# Calculated band gap and electron affinity of sheets that contain sulfur

Values of band gap and electron affinity were computed with rev-vdW-DF2 in VASP 6.6.1 for 6 sheets that contain sulfur. They are listed below.

| crystal | form | band gap (eV) | electron affinity (eV) |
|---|---|---|---|
| Hf3Se5S | 2 layers | 0.5 | 5.24 |
| Bi2S3 | 2 layers | 0.7 | 5.54 |
| WS2 | 4 layers | 1.1 | 4.26 |
| Pt2SnS6 | single layer | 1.4 | 4.86 |
| As2S3 | 2 layers | 1.7 | 4.19 |
| GaS | parallel, S over Ga | 2.1 | 4.08 |

GaS has the largest band gap (2.1 eV) and Hf3Se5S the smallest (0.5 eV). Crystals with a larger electron affinity mostly have a smaller band gap. This does not hold for Bi2S3 and Hf3Se5S: Bi2S3 has the larger electron affinity of the two, 5.54 eV compared with 5.24 eV, while its band gap of 0.7 eV is larger than the 0.5 eV of Hf3Se5S.